## Computed band gap, electron affinity and ionisation energy for single layers

The following table gives calculated values of band gap, electron affinity and ionisation energy for 10 single layers. The calculations were carried out in VASP at the r2SCAN level. As a preliminary step, the crystal structures had been relaxed with PBEsol, and these structures were then used unchanged.

| crystal | band gap (eV) | electron affinity (eV) | ionisation energy (eV) |
|---|---|---|---|
| P2O3 | 4.44 | 2.201 | 6.6 |
| CdSnP2S6 | 2.08 | 3.651 | 5.7 |
| HgGeBr6 | 1.79 | 5.316 | 7.1 |
| Ga2In4TeSe5 | 1.59 | 4.127 | 5.7 |
| Bi2Se3 | 1.50 | 4.298 | 5.8 |
| Bi2PICl2 | 1.50 | 3.727 | 5.2 |
| InSb2Se4Br | 1.49 | 4.310 | 5.8 |
| ScSb3Te3Se3 | 0.85 | 4.433 | 5.3 |
| MnPS3 | 0.36 | 5.000 | 5.4 |
| MnFeP2Te6 | 0.21 | 4.528 | 4.7 |

Within the table, P2O3 has the largest band gap, at 4.44 eV, while MnFeP2Te6 has the smallest, at 0.21 eV. Crystals with a higher ionisation energy tend to have a larger band gap as well, although the trend is not strict. One pair that departs from this trend is Bi2Se3 and CdSnP2S6. Although the ionisation energy of Bi2Se3 is higher (5.8 eV compared with 5.7 eV), its band gap of 1.50 eV is smaller than the 2.08 eV found for CdSnP2S6.